Crystals that contain manganese: volume per atom, longitudinal speed of sound and Debye temperature

For 10 crystals that contain manganese I ran PET-OMat-S calculations in UPET 0.3.1. The table gives the resulting volume per atom, longitudinal speed of sound and Debye temperature. The mean atomic mass column comes straight from the formula.

| crystal | structure | volume per atom (Å³) | longitudinal speed of sound (km/s) | elastic Debye temperature (K) | mean atomic mass (u) |
|---|---|---|---|---|---|
| VMn | CsCl type | 11.85 | 7.11 | 573.45 | 52.9 |
| MnFe6PdPt2 | P4mm | 12.95 | 4.82 | 348.30 | 88.7 |
| Mn5Sn3 | P6_3/mcm | 17.18 | 3.64 | 254.57 | 78.9 |
| Mn6GaInC2 | Fm-3m | 11.55 | 5.31 | 432.64 | 53.8 |
| MnFe3Pd2Pt2 | P4mm | 14.17 | 4.55 | 333.06 | 103.2 |
| TiMnAlPt | F-43m | 13.71 | 5.79 | 450.35 | 81.2 |
| Mn2Fe3Pd7 | Fmmm | 14.55 | 4.59 | 318.47 | 85.2 |
| MnAu | CsCl type | 16.57 | 3.35 | 195.14 | 126.0 |
| Mn4N | Pm-3m | 10.52 | 6.94 | 611.79 | 46.8 |
| MnFeCo3Pd3 | P4mm | 13.10 | 4.85 | 362.86 | 75.9 |

Where the Debye temperature is higher, the longitudinal speed of sound is mostly higher as well. MnFe3Pd2Pt2 and Mn2Fe3Pd7 go against this. MnFe3Pd2Pt2 has the higher Debye temperature (333.06 K against 318.47 K), yet its longitudinal speed of sound is lower: 4.55 km/s against 4.59 km/s. Mn4N has the highest Debye temperature in the table, 611.79 K. MnAu has the lowest, 195.14 K.